# Computed band gap and mean nearest-neighbour distance for single layers

For 14 single layers, the table gives the band gap and mean nearest-neighbour distance as obtained from PBE calculations carried out with GPAW.

```
crystal      band gap (eV)  mean nearest-neighbour distance (Å)
MgCd3I8                2.4                               2.9887
Al4Ga2Se3S3            2.1                               2.3710
In6TeS5                1.6                               2.5772
HfS3                   1.2                               2.3476
Pb4S3O                 0.9                               2.6071
HfSnTeSe2S             0.0                               2.6628
HfVSe2S2               0.0                               2.4870
NbO2                   0.0                               2.0749
Cd3GeTeSe2S            0.0                               2.7223
NbSe2                  0.0                               2.6124
TaBrN                  0.0                               2.2925
TaTeS                  0.0                               2.5899
GaHgSeS                0.0                               2.5253
GaSnBiTe4              0.0                               3.0103
```

The largest mean nearest-neighbour distance in the table belongs to GaSnBiTe4 (3.0103 Å), the smallest to NbO2 (2.0749 Å). The band gap does not follow the mean nearest-neighbour distance in any recognisable way here. In6TeS5 and NbSe2 have nearly the same mean nearest-neighbour distance (2.5772 Å and 2.6124 Å), but clearly different values of band gap, 1.6 eV and 0.0 eV.